This table collects calculated surface energy and mean nearest-neighbour distance for 12 films that contain vanadium, obtained with PET-OMat-S in UPET.

```
crystal	crystal structure	film	surface energy (J/m²)	mean nearest-neighbour distance (Å)
HfVO4(100)	P2_1	9.6 Å	1.2	1.96
VPt3(100)	I4/mmm	5.8 Å	2.2	2.70
TiVFe2(110)	P4/mmm	8.1 Å	2.3	2.41
ZrVSi2(100)	Pmn2_1	7.3 Å	1.8	2.49
VInC2(10-10)	P6_3mc	8.9 Å	1.4	1.95
Ti2VN3(001)	I4/mmm	12.5 Å	0.9	2.05
VC(001)	rock salt	10.3 Å	1.0	2.01
V2PC(11-20)	P6_3/mmc	7.6 Å	2.3	2.11
ScVC2(10-10)	R-3m	5.3 Å	2.6	1.91
VO2(001)	rutile	7.1 Å	1.5	1.85
VCoSi(100)	Pnma	11.8 Å	3.1	2.33
VGaSb(0001)	P3_112	9.3 Å	0.8	2.69
```

The table shows no clear relation between the mean nearest-neighbour distance and the surface energy. With a mean nearest-neighbour distance of 2.70 Å, VPt3(100) is close to VGaSb(0001) at 2.69 Å. The surface energy of VPt3(100), 2.2 J/m², differs clearly from the 0.8 J/m² of VGaSb(0001).